I used the unnamed code with r2SCAN to calculate the change in volume per atom and distance to the site's neighbours of 20 fluorine-doped crystals, and the table lists the results.

```
crystal     crystal structure                                                            defect  change in volume (%)  mean distance to neighbours (Å)
Hf3CN2                   C2/c                                         F-doped, cell of 36 atoms                  1.00                            2.458
MnO                      R-3m                                         F-doped, cell of 28 atoms                  1.71                            2.345
PbO2                     Pbcn                                         F-doped, cell of 24 atoms                  2.25                            2.328
Os3Sn15O14                 Cm                                         F-doped, cell of 32 atoms                  0.97                            2.260
NbO                     Pm-3m                                         F-doped, cell of 24 atoms                  1.04                            2.219
Ag2O                    Pn-3m                                         F-doped, cell of 24 atoms                  3.01                            2.213
LiNbO3                    R3c                                         F-doped, cell of 40 atoms                  0.56                            2.194
FeSbO4                   Cmmm                                         F-doped, cell of 24 atoms                  1.71                            2.169
MgZn3O4                  P3m1                                         F-doped, cell of 32 atoms                  1.85                            2.152
TiO2                 P4_2/mnm                                         F-doped, cell of 24 atoms                  1.20                            2.144
LaCuO3                   R-3c                                         F-doped, cell of 40 atoms                  0.95                            2.052
KClO3                  P2_1/m                                         F-doped, cell of 40 atoms                  0.44                            2.038
CuMoO4                    P-1                                         F-doped, cell of 24 atoms                 -1.10                            2.024
Li2GeO3                Cmc2_1                                         F-doped, cell of 36 atoms                  1.39                            1.979
CuPN2                   I-42d                                         F-doped, cell of 32 atoms                  3.06                            1.917
GaInCu2O4               P-6m2                                         F-doped, cell of 48 atoms                  1.01                            1.886
BN                   wurtzite                                         F-doped, cell of 72 atoms                  1.42                            1.837
InHO2                  Pmn2_1                                         F-doped, cell of 32 atoms                  2.82                            1.727
CsO2                   I4/mmm  F-doped, −2% biaxial strain in the (001) plane, cell of 24 atoms                  0.38                            1.492
CdHClO                 P6_3mc                                         F-doped, cell of 32 atoms                  3.19                            0.998
```

F-doped CdHClO has the largest change in volume per atom in the table, at 3.19 %, while F-doped CuMoO4 has the smallest, at -1.10 %. Across this set, the distance to the site's neighbours gives no reliable indication of the change in volume per atom.